Calculated effective hole mass, minimum direct gap and volume per atom for crystals that contain arsenic

Below are effective hole mass, minimum direct gap and volume per atom for 10 crystals that contain arsenic. They come from calculations with r2SCAN, carried out in GPAW.

```
crystal     structure  hole mass (mₑ)  minimum direct gap (eV)  volume per atom (Å³)
Ga3InAs4         Amm2            0.09                    0.417                 24.23
Ga4InAs5          I-4            0.10                    0.744                 23.90
In6AsP5          C222            0.14                    0.864                 26.09
Al2GaSb2As       P3m1            0.16                    0.660                 26.94
GaAl3As4           Cm            0.27                    1.491                 22.94
Al2InAsP2          Cm            0.29                    2.029                 22.89
Al3As2P          P3m1            0.30                    2.731                 22.13
Al4As3P          Pmm2            0.32                    1.779                 22.32
Al2Ga2AsP3         Pm            0.33                    1.772                 21.15
Al3In2As4P         Cm            0.40                    1.560                 24.43
```

Broadly, a larger minimum direct gap comes with a smaller volume per atom in this table, although the pattern is not strict. In6AsP5 and Ga3InAs4 go against this tendency. In6AsP5 has the larger minimum direct gap (0.864 eV against 0.417 eV), yet its volume per atom is larger (26.09 Å³ against 24.23 Å³). Comparing Al2InAsP2 with Al2Ga2AsP3 gives one more exception. The volume per atom of Al2InAsP2 is larger than that of Al2Ga2AsP3 (22.89 Å³ and 21.15 Å³), even though Al2InAsP2 has the larger minimum direct gap (2.029 eV and 1.772 eV). The largest volume per atom in the table belongs to Al2GaSb2As (26.94 Å³), the smallest to Al2Ga2AsP3 (21.15 Å³).